# Calculated distance to the site's neighbours and change in volume per atom for point defects in crystals that contain nitrogen

Here are 8 point defects in crystals that contain nitrogen. For each I give the distance to the site's neighbours and change in volume per atom as I calculated them at the PBEsol level with Quantum ESPRESSO.

```
crystal	crystal structure	defect	mean distance to neighbours (Å)	change in volume (%)
AlGaAsN	P3m1	25% Zn	1.9545	-2.3
WMoN2	P3m1	Nb-doped, cell of 32 atoms	2.1888	0.3
Zr3Ge3N8	R-3m	8.33% Nb	1.9631	-0.3
YSc4N5	C2/m	Sn-doped, cell of 30 atoms	2.2635	0.2
TiWCN	P3m1	25% Zr	2.2587	2.9
CaGeN2	I-42d	B-doped, cell of 32 atoms	1.6122	-2.5
Ge3N4	P6_3/m	S-doped, cell of 28 atoms	2.2508	5.5
AlGa4N5	I-4	Se-doped, cell of 30 atoms	2.3563	5.9
```

Of all the crystals here, Se-doped AlGa4N5 has the largest distance to the site's neighbours, 2.3563 Å, and B-doped CaGeN2 the smallest distance to the site's neighbours, 1.6122 Å. There is a loose tendency for crystals with a larger change in volume per atom to have a larger distance to the site's neighbours too. I'd point out S-doped Ge3N4 and Sn-doped YSc4N5 as a counterexample. S-doped Ge3N4 has a change in volume per atom of 5.5 % and Sn-doped YSc4N5 one of 0.2 %, while their distances to the site's neighbours are 2.2508 Å and 2.2635 Å, so the distance to the site's neighbours of S-doped Ge3N4 is smaller. Among the 3 crystals that contain germanium, the mean distance to the site's neighbours is 1.9420 Å, compared with 2.2044 Å for the remaining ones.